## Results for point defects in crystals that contain germanium: distance to the site's neighbours and change in volume per atom

Here we summarize GFN1-xTB calculations in tblite 0.8.0 of the distance to the site's neighbours and change in volume per atom for 10 point defects in crystals that contain germanium.

```json
[
  {"crystal": "SiGe", "crystal structure": "P-6m2", "defect": "Bi-doped, +0.8% biaxial strain in the (0001) plane, cell of 36 atoms", "mean distance to neighbours (Å)": 2.667, "change in volume (%)": 1.080},
  {"crystal": "SiGe5C6", "crystal structure": "P31m", "defect": "N-doped, cell of 36 atoms", "mean distance to neighbours (Å)": 2.071, "change in volume (%)": 1.045},
  {"crystal": "SiGe5", "crystal structure": "Imm2", "defect": "Sb-doped, +1% biaxial strain in the (001) plane, cell of 30 atoms", "mean distance to neighbours (Å)": 2.659, "change in volume (%)": 0.891},
  {"crystal": "SiGeSn2", "crystal structure": "R-3m", "defect": "25% Ga", "mean distance to neighbours (Å)": 2.638, "change in volume (%)": 0.402},
  {"crystal": "Ge3C", "crystal structure": "Cm", "defect": "5.56% Al", "mean distance to neighbours (Å)": 2.074, "change in volume (%)": -0.579},
  {"crystal": "SiGe5Sn2", "crystal structure": "P3m1", "defect": "25% In", "mean distance to neighbours (Å)": 2.675, "change in volume (%)": -1.030},
  {"crystal": "Si2GeSn", "crystal structure": "R3m", "defect": "P-doped, cell of 28 atoms", "mean distance to neighbours (Å)": 2.534, "change in volume (%)": -1.069},
  {"crystal": "Ge3Sn", "crystal structure": "P6_3mc", "defect": "12.5% Al", "mean distance to neighbours (Å)": 2.474, "change in volume (%)": -1.171},
  {"crystal": "Si4GeSn", "crystal structure": "P3m1", "defect": "P-doped, cell of 24 atoms", "mean distance to neighbours (Å)": 2.413, "change in volume (%)": -1.258},
  {"crystal": "SiGe2Sn3", "crystal structure": "P3m1", "defect": "25% P", "mean distance to neighbours (Å)": 2.533, "change in volume (%)": -1.946}
]
```

The change in volume per atom spans from -1.946 % for SiGe2Sn3 with 25% P to 1.080 % for Bi-doped SiGe. The distance to the site's neighbours and the change in volume per atom do not show any clear connection across these crystals.